The density and mean nearest-neighbour distance of crystals that contain magnesium

Using PET-OMAD-S as implemented in UPET, the density and mean nearest-neighbour distance were computed for 12 crystals that contain magnesium. The table summarizes these values. The mean atomic mass is not a result of the calculations. It follows directly from the chemical formula.

| crystal | structure | density (g/cm³) | mean atomic mass (u) | mean nearest-neighbour distance (Å) |
|---|---|---|---|---|
| MgCdSe2 | P-6m2 | 4.748 | 73.66 | 2.63 |
| KMgAs | P4/nmm | 2.906 | 46.11 | 2.95 |
| Mg2ZnCdTe4 | Pm | 4.752 | 92.10 | 2.71 |
| MgZn5O6 | P31m | 5.232 | 37.27 | 1.97 |
| Mg2Pt | I4/mcm | 7.242 | 81.23 | 2.71 |
| MgTaNbO6 | P-42_1m | 6.385 | 43.79 | 1.99 |
| MgCd2Te2Se | Cm | 5.097 | 97.22 | 2.67 |
| MgH2 | Pnma | 1.797 | 8.77 | 1.99 |
| MgZn | Pmma | 4.330 | 44.84 | 2.80 |
| CaMg2C3N6 | C2/m | 2.436 | 17.40 | 1.49 |
| MgZnSi2N4 | Pc | 4.005 | 25.24 | 1.82 |
| Mg4TeSe2S | P3m1 | 3.210 | 51.85 | 2.55 |

The values of mean nearest-neighbour distance span the interval between CaMg2C3N6, at 1.49 Å, and KMgAs, at 2.95 Å. A larger mean nearest-neighbour distance usually goes together with a higher mean atomic mass in this table. Not every pair follows this rule. With 2.95 Å against 2.67 Å, KMgAs has a larger mean nearest-neighbour distance than MgCd2Te2Se, but its mean atomic mass is lower: 46.11 u compared with 97.22 u. Whether all of these crystals can be prepared is not something calculations of this kind can show. Some of them have so far been described only in theory.